## Calculated mean nearest-neighbour distance and density of crystals that contain germanium

The mean nearest-neighbour distance and density given here for 7 crystals that contain germanium are calculated values, obtained with PET-OMAD-S in UPET 0.3.1.

```
crystal      structure  mean nearest-neighbour distance (Å)  density (g/cm³)
Ni6Pt2Si7Ge         Pm                               2.3067              8.2
GePbP2           I-42d                               2.4681              6.0
SiGeSn2Se8         P-1                               2.5190              5.5
Ge2SnAs           Pmm2                               2.7338              6.7
Ge2SnN4            R3m                               1.9821              6.9
ZrSi3Ge3C         Pmm2                               2.1787              4.3
Ge2Pb            P-3m1                               2.5386              6.8
```

No consistent connection is found here between mean nearest-neighbour distance and density. The ability to make all of these crystals is not demonstrated by such calculations, and some of them are known only on paper.